We consider 8 crystals of two elements. Their product of resistivity and mean free path, Drude plasma energy and mean nearest-neighbour distance, given in the table, are results of r2SCAN calculations carried out in the unnamed plane-wave code.

```
crystal	structure	resistivity × mean free path (×10⁻¹⁶ Ω m²)	Drude plasma energy (eV)	mean nearest-neighbour distance (Å)
Ta2P3	P-6m2	17.36	3.17	2.3670
TiAl3	Pmmm	15.13	4.14	2.7192
Nb3Al	Immm	9.90	4.54	2.7874
Hf4O	Pm-3m	11.94	4.58	2.4331
PtSn2	Pnnm	11.22	6.18	2.6911
Pt2Ge	I4/mmm	11.30	7.13	2.5370
Cu3Sn	Fm-3m	10.10	7.87	2.6335
Al3Ag	Cmmm	7.10	9.68	2.8298
```

- In most cases, the crystals whose mean nearest-neighbour distance is larger are those whose product of resistivity and mean free path is smaller.
- The tendency does not hold in every case. Compare TiAl3 and Pt2Ge: the former has the larger mean nearest-neighbour distance (2.7192 Å against 2.5370 Å), but its product of resistivity and mean free path is larger (15.13 ×10⁻¹⁶ Ω m² against 11.30 ×10⁻¹⁶ Ω m²).
- The mean nearest-neighbour distance ranges from 2.3670 Å for Ta2P3 to 2.8298 Å for Al3Ag.